### Table of Young's modulus and lattice parameter a: crystals of space group P3

Here we compare 13 crystals of space group P3 by their Young's modulus and lattice parameter a. The values are not measured but calculated, with PET-OMat-S in UPET 0.3.1.

\begin{tabular}{lrr}
\hline
crystal & Young's modulus (GPa) & a (Å) \\
\hline
Ta3VCr2C6 & 280 & 5.110 \\
TaNbVN3 & 393 & 5.147 \\
TiWCN & 346 & 5.153 \\
Ta3W2MoN6 & 358 & 5.193 \\
Si5GeSnC5 & 304 & 5.717 \\
Sc3Al3Ga2In3BN12 & 183 & 5.723 \\
TaSi5SnC5 & 244 & 5.809 \\
Ni3SeS & 121 & 5.876 \\
Al5GaAsPN4 & 182 & 5.925 \\
Ca3Ag3AsP2 & 96 & 7.142 \\
MgBe4CdTe6 & 58 & 7.284 \\
Ge7Sn5 & 73 & 7.511 \\
ZrHf4Ta5Si6 & 195 & 7.711 \\
\hline
\end{tabular}

- As a rule, though not always, the crystals whose Young's modulus is higher are those whose lattice parameter a is smaller.
- An exception is Ta3W2MoN6: its Young's modulus is higher than that of Ta3VCr2C6 (358 GPa against 280 GPa), yet its lattice parameter a is larger (5.193 Å against 5.110 Å).
- The mean Young's modulus is 294 GPa for the 5 crystals that contain tantalum and 170 GPa for the rest of the table.